The table below lists the volume per atom and formation energy of 12 crystals of space group P6/mmm, calculated with PET-OMat-S in UPET. The column with the mean atomic mass is derived from the formula, not from the calculated results.

\begin{tabular}{lrrr}
\hline
crystal & volume per atom (Å³) & formation energy (eV/atom) & mean atomic mass (u) \\
\hline
PrCu3C2 & 12.18 & 0.632 & 59.3 \\
MoP2 & 13.91 & 0.443 & 52.6 \\
FePb & 20.20 & 0.348 & 131.5 \\
ZnCo & 14.52 & 0.083 & 62.2 \\
LaCu3Sn2 & 20.23 & -0.157 & 94.5 \\
NiGe & 14.35 & -0.225 & 65.7 \\
Sc2Ta2Al3 & 18.36 & -0.315 & 76.1 \\
MgCo6Si6 & 11.92 & -0.447 & 42.0 \\
HfFe6Si6 & 12.27 & -0.480 & 52.5 \\
AlNi & 14.05 & -0.497 & 42.8 \\
CeGa2 & 22.33 & -0.584 & 93.2 \\
YGa2 & 21.14 & -0.654 & 76.1 \\
\hline
\end{tabular}

Of all entries, CeGa2 has the largest volume per atom, at 22.33 Å³, while MgCo6Si6 has the smallest volume per atom, at 11.92 Å³. Volume per atom and mean atomic mass follow each other loosely: the crystals with a larger volume per atom are mostly those with a higher mean atomic mass. Exceptions exist, such as AlNi compared with PrCu3C2. The volume per atom of AlNi (14.05 Å³) is larger than that of PrCu3C2 (12.18 Å³), but its mean atomic mass (42.8 u) is lower than 59.3 u. A further exception is found for CeGa2 and FePb: CeGa2 has the larger volume per atom of the two (22.33 Å³ against 20.20 Å³), yet its mean atomic mass is lower (93.2 u against 131.5 u). The mean atomic mass of FePb (131.5 u) and that of LaCu3Sn2 (94.5 u) differ clearly, even though their volume per atom is almost the same (20.20 Å³ and 20.23 Å³).